This table collects calculated surface energy, mean nearest-neighbour distance, electron affinity and ionisation energy for 8 films with (110) faces that contain antimony, obtained with PBE in VASP 6.6.1.

| crystal | crystal structure | film | surface energy (J/m²) | mean nearest-neighbour distance (Å) | electron affinity (eV) | ionisation energy (eV) |
|---|---|---|---|---|---|---|
| Na3Sb(110) | Fm-3m | 5.3 Å | 0.302 | 3.10 | 2.71 | 2.99 |
| InSb(110) | zinc blende | 9.3 Å | 0.348 | 2.86 | 3.87 | 4.57 |
| Li3Sb(110) | Fm-3m | 18.5 Å | 0.537 | 2.76 | 3.01 | 3.90 |
| AlSb(110) | zinc blende | 6.5 Å | 0.574 | 2.69 | 4.84 | 4.90 |
| GaSb(110) | zinc blende | 6.6 Å | 0.476 | 2.69 | 4.47 | 4.59 |
| AlInSbAs(110) | P222_1 | 4.4 Å | 0.351 | 2.55 | 3.88 | 5.15 |
| ZrCoSb(110) | half-Heusler | 10.8 Å | 1.700 | 2.55 | 3.92 | 3.95 |
| FeSbO4(110) | I4_1md | 7.1 Å | 0.747 | 1.92 | 6.02 | 6.15 |

Most crystals with a larger electron affinity show a smaller mean nearest-neighbour distance. Compared with AlInSbAs(110), AlSb(110) goes against the tendency. Its electron affinity is larger (4.84 eV against 3.88 eV), but its mean nearest-neighbour distance is larger (2.69 Å against 2.55 Å).